# Change in volume per atom, maximum gap near the Fermi level and distance to the site's neighbours of point defects in crystals that contain oxygen

For 13 point defects in crystals that contain oxygen, the table gives change in volume per atom, maximum gap near the Fermi level and distance to the site's neighbours as calculated with r2SCANh in the unnamed plane-wave code.

| crystal | crystal structure | defect | change in volume (%) | max. gap near the Fermi level (eV) | mean distance to neighbours (Å) |
|---|---|---|---|---|---|
| PbO2 | Pbcn | S-doped, cell of 24 atoms | 4.64 | 0.3 | 2.488 |
| GeNi2O4 | spinel | Br-doped, cell of 28 atoms | 5.65 | 0.8 | 2.371 |
| Sr3SiO | Pnma | S-doped, cell of 40 atoms | 4.16 | 1.2 | 2.800 |
| Bi2SeO2 | I4/mmm | 25% Ga | −1.73 | 1.5 | 1.895 |
| TaNO | C2/m | Pb-doped, cell of 48 atoms | 1.67 | 1.6 | 2.260 |
| ZnAg2SiO4 | Pc | Hg-doped, cell of 32 atoms | 2.35 | 1.6 | 2.216 |
| BaTiO3 | P4mm | Ge-doped, cell of 30 atoms | 11.51 | 1.6 | 2.409 |
| SrTiO3 | I4/mcm | K-doped, cell of 40 atoms | 5.76 | 1.8 | 2.334 |
| LiLa2FeO6 | R-3 | Ru-doped, cell of 40 atoms | 1.99 | 2.0 | 1.927 |
| ScTaO4 | P2/c | 25% Ir | −0.64 | 2.0 | 1.966 |
| SiO2 | I-42d | 6.25% Fe | 0.12 | 2.4 | 1.764 |
| Si2N2O | Cmc2_1 | W-doped, cell of 60 atoms | 1.60 | 2.6 | 1.941 |
| Sc2Ge2O7 | C2/m | Se-doped, cell of 33 atoms | 2.33 | 4.6 | 2.205 |

Of all entries, S-doped Sr3SiO has the largest distance to the site's neighbours (2.800 Å) and SiO2 with 6.25% Fe the smallest (1.764 Å). In most cases, the crystals with the larger change in volume per atom also have the larger distance to the site's neighbours. One exception is K-doped SrTiO3. Its change in volume per atom is larger than that of S-doped Sr3SiO, 5.76 % against 4.16 %, but its distance to the site's neighbours is smaller, 2.334 Å against 2.800 Å.